This table lists defect formation energy and maximum shift of a host atom for 13 phosphorus interstitials. All values were calculated with MACE-MPA-0 in MACE 0.3.16.

\begin{tabular}{lrrrr}
\hline
crystal & crystal structure & defect & defect formation energy (eV) & max. shift of a host atom (Å) \\
\hline
Ir2P & antifluorite & P interstitial, cell of 25 atoms & 2.82 & 0.1 \\
TaNb3P4 & Cm & P interstitial, cell of 25 atoms & 2.32 & 0.3 \\
MoP & Amm2 & P interstitial, +2\% biaxial strain in the (10-10) plane, cell of 33 atoms & 3.03 & 0.4 \\
RuP2 & Pnnm & P interstitial, cell of 25 atoms & 3.90 & 0.4 \\
NaCdP & P6\_3mc & P interstitial, cell of 25 atoms & 0.65 & 0.4 \\
NaSnP & P6\_3mc & P interstitial, cell of 25 atoms & 1.13 & 0.4 \\
GaIn5Sb2P4 & C222 & P interstitial, cell of 25 atoms & 1.84 & 0.7 \\
AlGaPN & P3m1 & P interstitial, +0.8\% biaxial strain in the (0001) plane, cell of 33 atoms & 2.08 & 1.0 \\
Ga7As3P4 & R3 & P interstitial, cell of 43 atoms & 2.66 & 1.1 \\
Ga4As3P & Amm2 & P interstitial, cell of 33 atoms & 2.41 & 1.1 \\
GaP & wurtzite & P interstitial, cell of 37 atoms & 3.42 & 1.2 \\
Al2Ga2As3P & P3m1 & P interstitial, cell of 33 atoms & 2.15 & 1.2 \\
BaLi4P2 & I4\_1/amd & P interstitial, cell of 29 atoms & 0.37 & 2.3 \\
\hline
\end{tabular}

The defect formation energy ranges from 0.37 eV for the P interstitial in BaLi4P2 to 3.90 eV for the P interstitial in RuP2. Knowing the maximum shift of a host atom of a crystal here says little about its defect formation energy.

Defect energies use the pure elements as the reference for exchanged atoms. Every defect is neutral.